Films with (001) faces that contain oxygen, minimum direct gap and ionisation energy

Here are calculated minimum direct gap and ionisation energy for 8 films with (001) faces that contain oxygen. The calculations were done with vdW-DF-C09 in SIESTA 5.4.2. I used structures that had already been relaxed with PBE.

| crystal | crystal structure | film | minimum direct gap (eV) | ionisation energy (eV) |
|---|---|---|---|---|
| SiGeO4(001) | P2/c | 9.3 Å | 2.969 | 7.4 |
| TaNO(001) | P2_1/c | 10.3 Å | 1.790 | 6.8 |
| MgSiO3(001) | – | 7 Å, O at the surface | 3.212 | 6.7 |
| ZrTiO4(001) | P2/c | 10.3 Å | 2.272 | 6.0 |
| Mg3Si3S2O7(001) | – | 7 Å, S at the surface | 1.643 | 6.0 |
| HfO2(001) | rutile | 9.7 Å | 3.913 | 5.9 |
| Mg3Si3Se2O7(001) | – | 7 Å, Se at the surface | 1.004 | 5.0 |
| NaLuO2(001) | I4_1/amd | 7.5 Å | 3.054 | 4.2 |

- Of all entries, HfO2(001) has the largest minimum direct gap, at 3.913 eV, and Mg3Si3Se2O7(001) has the smallest, at 1.004 eV.
- I see no clear relation between minimum direct gap and ionisation energy in this table.
- Averaged over the 3 crystals that contain magnesium, the minimum direct gap is 1.953 eV, against 2.800 eV for the rest.